Calculated surface energy, mean nearest-neighbour distance and density of states near the Fermi level of films that contain lanthanum

Using PBE as implemented in Quantum ESPRESSO, the surface energy, mean nearest-neighbour distance and density of states near the Fermi level were calculated for 17 films that contain lanthanum. The results are shown below.

```
crystal,crystal structure,film,surface energy (J/m²),mean nearest-neighbour distance (Å),DOS within 0.2 eV of the Fermi level (states/eV per atom)
LaY(11-20),R3m,3.7 Å,0.99,3.44,2.74
SrLaBi(100),I4/mmm,4.9 Å,0.62,3.37,2.05
La2Sb(100),I4/mmm,7.0 Å,0.79,3.31,1.61
La3Ga(111),Cu3Au type,11.4 Å,0.71,3.26,1.22
La3ScIn2(10-10),P-3m1,9.6 Å,0.85,3.24,1.16
LaTe(001),rock salt,19.5 Å,0.36,3.19,0.73
La2Au2SnAs(11-20),P-6m2,7.0 Å,0.81,2.82,0.44
LaCuAg(11-20),P-6m2,9.2 Å,0.97,2.80,0.91
LaZn2InAs(100),P4/nmm,7.1 Å,0.59,2.78,0.52
LaPd2As2(100),I4/mmm,6.5 Å,1.01,2.65,0.51
LaAu2Si2(100),I4/mmm,8.8 Å,1.09,2.63,0.53
LaPtGe(110),I4_1md,4.6 Å,0.95,2.59,0.57
LaRh2As2(100),P4/nmm,6.5 Å,1.00,2.59,0.70
LaNiSi(110),I4_1md,7.4 Å,1.12,2.51,0.70
LaCoSi(100),P4/nmm,6.1 Å,1.18,2.48,0.91
LaIr2Si2(100),I4/mmm,4.1 Å,1.75,2.45,0.71
La2CuO4(100),I4/mmm,4.0 Å,0.88,2.12,0.23
```

If we order the crystals by mean nearest-neighbour distance, the density of states near the Fermi level mostly increases along the list as well. Not every pair follows this. Although La2Au2SnAs(11-20) has a larger mean nearest-neighbour distance than LaCoSi(100) (2.82 Å against 2.48 Å), its density of states near the Fermi level is lower (0.44 states/eV per atom against 0.91 states/eV per atom). Another exception is found when we compare LaPd2As2(100) with LaIr2Si2(100). The mean nearest-neighbour distance of LaPd2As2(100) is larger, 2.65 Å against 2.45 Å, but its density of states near the Fermi level is lower: 0.51 states/eV per atom for LaPd2As2(100) and 0.71 states/eV per atom for LaIr2Si2(100). Looking down the density of states near the Fermi level column, the largest value belongs to LaY(11-20) (2.74 states/eV per atom) and the smallest to La2CuO4(100) (0.23 states/eV per atom).